## Table of mean nearest-neighbour distance and formation energy for crystals of space group R3m that contain nitrogen

Here is a table of 15 crystals of space group R3m that contain nitrogen with their mean nearest-neighbour distance and formation energy, all calculated with PBEsol in the unnamed plane-wave code.

```
crystal     mean nearest-neighbour distance (Å)  formation energy (eV/atom)
Y3Sc4N7                                    2.31                      -1.920
HfTi3CN3                                   2.14                      -1.662
Ti2SiN                                     2.21                      -1.349
ZrTi2Cr2N5                                 2.09                      -1.313
Sc2Al2InN5                                 2.15                      -1.228
Al5As2PN2                                  2.13                      -0.494
CrMo2Si2N5                                 1.97                      -0.472
Al5As2P2N                                  2.25                      -0.461
B5As2P2N                                   1.87                      -0.105
Ga2AsN                                     2.09                      -0.093
In5As2P2N                                  2.45                      -0.032
B4As2PN                                    1.86                      -0.012
In5P3N2                                    2.32                       0.044
ZnSnN2                                     2.04                       0.052
In8As4PN3                                  2.33                       0.069
```

The largest mean nearest-neighbour distance in the table belongs to In5As2P2N (2.45 Å), and the smallest to B4As2PN (1.86 Å). The mean nearest-neighbour distance does not say much about the formation energy here. The two do not follow any clear pattern. With mean nearest-neighbour distances of 2.31 Å and 2.33 Å, Y3Sc4N7 and In8As4PN3 are very close in mean nearest-neighbour distance. Their formation energies, -1.920 eV/atom and 0.069 eV/atom, are not.

These calculations do not show which of the crystals can be made in practice, and some are known only on paper.